Listed: 14 crystals that contain gallium, with their density, mean nearest-neighbour distance and band gap from BLYP calculations in SIESTA. Mean atomic mass: taken from the formula, not from the calculations.

| crystal | structure | density (g/cm³) | mean nearest-neighbour distance (Å) | band gap (eV) | mean atomic mass (u) |
|---|---|---|---|---|---|
| Ta3Ga | Pm-3n | 14.06 | 2.70 | 0.000 | 153.1 |
| V3Ga | Pm-3n | 6.50 | 2.49 | 0.000 | 55.6 |
| YAlGa2N4 | Cmm2 | 4.78 | 2.00 | 1.473 | 38.9 |
| ScGaN2 | P3m1 | 4.31 | 2.04 | 1.956 | 35.7 |
| Al2GaIn3Cu6O12 | P-31m | 5.51 | 1.95 | 0.444 | 43.4 |
| GaInCu2O4 | Pnnm | 5.77 | 1.95 | 0.238 | 47.0 |
| YAl2GaN4 | Pm | 4.22 | 1.97 | 2.053 | 33.6 |
| ScAl2GaN4 | Pm | 3.79 | 1.95 | 3.052 | 28.1 |
| LaGa2BiO6 | R3 | 7.40 | 2.10 | 2.379 | 58.3 |
| GaInO3 | R-3 | 6.32 | 2.05 | 0.979 | 46.5 |
| YAl2Ga4InN8 | Cm | 5.08 | 2.00 | 1.535 | 40.5 |
| GaInCu2O4 | P-3m1 | 5.76 | 1.95 | 0.152 | 47.0 |
| GaAl3N4 | P-4m2 | 3.80 | 1.93 | 3.281 | 25.8 |
| ScGa2BiO6 | R3 | 6.47 | 2.04 | 2.259 | 48.9 |

Crystals with a higher density mostly have a larger mean nearest-neighbour distance as well. Counterexample: GaInCu2O4 (Pnnm) and ScGaN2. Density: 5.77 g/cm³ and 4.31 g/cm³. Mean nearest-neighbour distance: 1.95 Å and 2.04 Å. So GaInCu2O4 (Pnnm) has the higher density and yet the smaller mean nearest-neighbour distance. Of all entries, Ta3Ga has the largest mean nearest-neighbour distance and GaAl3N4 the smallest: 2.70 Å and 1.93 Å. Band gaps calculated with BLYP are usually smaller than measured ones. The calculations say nothing about whether every one of these crystals can be made. Some have only been described on paper.